## Density and mean nearest-neighbour distance in a set of crystals that contain platinum

We consider 7 crystals that contain platinum. Their density and mean nearest-neighbour distance were calculated with Quantum ESPRESSO at the rev-vdW-DF2 level and are listed below. The mean atomic mass is not a result of the calculations. It follows directly from the chemical formula.

| crystal | structure | mean atomic mass (u) | density (g/cm³) | mean nearest-neighbour distance (Å) |
|---|---|---|---|---|
| Hf2PtSn2S10 | P3m1 | 74 | 5.638 | 2.5341 |
| PdPtSe4 | P2_1/c | 103 | 7.628 | 2.4435 |
| Hf2PtSn2Se10 | P3m1 | 105 | 7.040 | 2.6698 |
| Pt2Se3S | P3m1 | 110 | 9.161 | 2.4991 |
| Pt3MoTe2Se6 | Pmm2 | 118 | 8.895 | 2.5766 |
| Hf2PtSn2Te10 | P3m1 | 138 | 7.569 | 2.8891 |
| TaPtTe5 | Cmcm | 145 | 8.514 | 2.7441 |

On the whole, the crystals with the higher mean atomic mass are also those with the larger mean nearest-neighbour distance. An exception is PdPtSe4. Its mean atomic mass of 103 u exceeds the 74 u of Hf2PtSn2S10, but its mean nearest-neighbour distance, 2.4435 Å, is smaller than that of Hf2PtSn2S10, 2.5341 Å. Along Hf2PtSn2S10 2.5341 Å, Hf2PtSn2Se10 2.6698 Å, Hf2PtSn2Te10 2.8891 Å, where one element descends its group, the mean nearest-neighbour distance rises steadily.